**Crystals that contain indium: effective electron mass, effective hole mass and band gap**

Each of the 13 crystals that contain indium in the table was calculated with PBEsol in CP2K, and the columns give the effective electron mass, effective hole mass and band gap that came out. The crystal structures were relaxed beforehand with PBE, a different method from the one used for these values.

| crystal | structure | electron mass (mₑ) | hole mass (mₑ) | band gap (eV) |
|---|---|---|---|---|
| InP | wurtzite | 0.033 | 0.1 | 0.4 |
| AlInSbP | Cm | 0.059 | 0.1 | 0.4 |
| GaInP2 | Pmc2_1 | 0.063 | 0.2 | 0.7 |
| GaInP2 | Pca2_1 | 0.064 | 0.2 | 0.8 |
| Sc3In2N5 | R-3m | 0.595 | 0.4 | 1.1 |
| YSc2InN4 | R3m | 0.401 | 0.4 | 0.7 |
| YSc2In2N5 | R3m | 0.347 | 0.4 | 0.7 |
| ScGaInN3 | C2/m | 0.206 | 0.5 | 1.7 |
| Sc2GaInO6 | P-3m1 | 0.273 | 0.6 | 1.9 |
| InAu7O4 | C2/m | 0.723 | 1.0 | 0.4 |
| ScAl2InN4 | Aem2 | 0.282 | 1.2 | 2.2 |
| ScInSi2O7 | C2 | 0.511 | 2.4 | 3.3 |
| Al5GaIn2O12 | P1 | 0.301 | 3.8 | 2.6 |

Of the crystals in the table, 4 contain oxygen. Their mean band gap is 2.0 eV, while the others have a mean of 1.0 eV. Crystals with a larger band gap tend to have a larger effective hole mass as well, though this is not a strict rule. An example that breaks the trend is GaInP2 (Pca2_1), which has a larger band gap than InAu7O4 (0.8 eV and 0.4 eV) but an effective hole mass that is smaller (0.2 mₑ and 1.0 mₑ).